# Debye temperature and mean nearest-neighbour distance of crystals that contain molybdenum

Calculations with r2SCAN in the unnamed code were performed for 9 crystals that contain molybdenum, and the resulting Debye temperature and mean nearest-neighbour distance are collected in the table below.

```
crystal  structure  elastic Debye temperature (K)  mean nearest-neighbour distance (Å)
VMoN2        P-6m2                          862.5                                 2.10
NbMoN2       P-6m2                          722.0                                 2.20
TaMoN2       P-6m2                          612.0                                 2.20
WMoN2        P-6m2                          559.8                                 2.17
WMo3         Fm-3m                          437.5                                 2.73
WMo      CsCl type                          416.1                                 2.74
WMo         P4/mmm                          399.9                                 2.73
W3Mo         Fm-3m                          395.9                                 2.74
NbMo     CsCl type                          377.7                                 2.79
```

A larger mean nearest-neighbour distance tends to go with a lower Debye temperature in this table. This does not hold for NbMoN2 and WMoN2. The mean nearest-neighbour distance of NbMoN2 is larger (2.20 Å against 2.17 Å), but its Debye temperature is higher (722.0 K against 559.8 K).